The data set contains 15 films with (001) faces. For each, the density of states near the Fermi level, work function and surface energy were calculated with PBE, using PySCF 2.15.1.

```
crystal     crystal structure    film  DOS within 0.2 eV of the Fermi level (states/eV per atom)  work function (eV)  surface energy (J/m²)
IrW(001)                 Pmma  14.6 Å                                                      0.795                5.18                   2.58
AlAs(001)           rock salt  10.6 Å                                                      0.368                4.94                   0.34
TaNb2(001)               Fmmm  14.0 Å                                                      1.338                4.75                   2.07
InTe(001)           rock salt   9.4 Å                                                      0.437                4.62                   0.20
MoSi2(001)             I4/mmm   7.9 Å                                                      0.495                4.57                   2.29
ScSb(001)           rock salt  14.7 Å                                                      0.176                4.43                   0.55
WGe2(001)              I4/mmm   4.1 Å                                                      1.176                4.41                   1.37
Sn(001)              I4_1/amd  12.9 Å                                                      0.545                4.31                   0.35
Ag(001)                   fcc   6.2 Å                                                      0.363                4.24                   0.85
AgAs2(001)               Pnnm   9.1 Å                                                      0.405                4.24                   0.59
W(001)                    bcc  20.7 Å                                                      0.696                4.01                   4.10
In(001)                   bcc   5.7 Å                                                      0.595                3.99                   0.41
Ta(001)                   bcc   6.6 Å                                                      1.254                3.85                   2.78
CaSi(001)                Cmcm   7.8 Å                                                      0.480                3.41                   0.80
HfN(001)            rock salt   6.8 Å                                                      0.308                2.24                   1.60
```

The work function ranges from 2.24 eV for HfN(001) to 5.18 eV for IrW(001). The surface energy does not follow the work function in any evident way within this set.